### Effective electron mass and minimum direct gap of crystals of space group R3m that contain tellurium

Listed below are 9 crystals of space group R3m that contain tellurium together with their effective electron mass and minimum direct gap. The values come from r2SCAN calculations performed in VASP.

| crystal | electron mass (mₑ) | minimum direct gap (eV) |
|---|---|---|
| ZnInAsTe | 0.05 | 0.614 |
| ZnInSbTe | 0.06 | 0.623 |
| ZnInPTe | 0.09 | 0.900 |
| ZnHg2PbTe4 | 0.11 | 0.498 |
| Zn6CdTe4Se3 | 0.12 | 0.573 |
| ZnBe2Cd2Te5 | 0.14 | 1.716 |
| Zn5Te4Se | 0.14 | 1.174 |
| ZnAlSbTe | 0.14 | 1.613 |
| Cd3PbTe4 | 0.19 | 1.365 |

- The largest minimum direct gap in the table belongs to ZnBe2Cd2Te5 (1.716 eV), and the smallest to ZnHg2PbTe4 (0.498 eV).
- Taken as a whole, the entries with a larger minimum direct gap also show a larger effective electron mass in most cases.
- One departure concerns ZnInAsTe and ZnHg2PbTe4. The minimum direct gap is 0.614 eV for ZnInAsTe and 0.498 eV for ZnHg2PbTe4, while the effective electron mass is 0.05 mₑ and 0.11 mₑ respectively, so the effective electron mass of ZnInAsTe is smaller despite the larger minimum direct gap.
- Splitting the table by whether the crystals contain indium gives mean minimum direct gaps of 0.712 eV for those 3 and 1.156 eV for the rest.
- The series ZnInPTe 0.900 eV, ZnInAsTe 0.614 eV, ZnInSbTe 0.623 eV shows no steady trend in the minimum direct gap as one element moves down its group.

These results do not indicate whether every crystal listed can be made. Some of them exist only on paper.